Below are formation energy and maximum zone-centre phonon frequency without LO shift of 13 crystals that contain rhodium. We calculated them with UPET at the PET-OMat-S level.

```
crystal     structure  formation energy (eV/atom)  max. phonon at Γ, no LO shift (cm⁻¹)
Ag2RhIr          P3m1                       0.157                                207.12
NiPd2Rh          Pmm2                       0.059                                222.11
FeNiPdRh         Pmmm                      −0.034                                230.84
PtRh7            Fmm2                       0.038                                234.57
Co2RhRu          C2/m                       0.139                                239.65
Co3Rh            R-3m                       0.069                                253.47
TiTaRhRu         P4mm                      −0.559                                276.57
Mn2CoRhGe2      P-6m2                      −0.250                                277.13
TiAlRh2        P4/mmm                      −0.930                                358.09
AlCo2Rh          Immm                      −0.314                                363.87
Al5NiRh2         Pmm2                      −0.592                                405.78
Al6PtRh4Ir     P4/mmm                      −1.031                                405.79
Rh2B             Pnnm                      −0.272                                598.95
```

Of all entries, Rh2B has the highest maximum zone-centre phonon frequency without LO shift, 598.95 cm⁻¹. Ag2RhIr has the lowest one, 207.12 cm⁻¹. The formation energy and the maximum zone-centre phonon frequency without LO shift tend to move in opposite directions. The tendency does not hold for Rh2B compared with TiAlRh2. Rh2B has the higher formation energy, −0.272 eV/atom against −0.930 eV/atom. Its maximum zone-centre phonon frequency without LO shift of 598.95 cm⁻¹ is still higher than the 358.09 cm⁻¹ of TiAlRh2. Among the entries, 4 contain aluminium. Their maximum zone-centre phonon frequency without LO shift averages 383.38 cm⁻¹, while the other crystals average 282.27 cm⁻¹.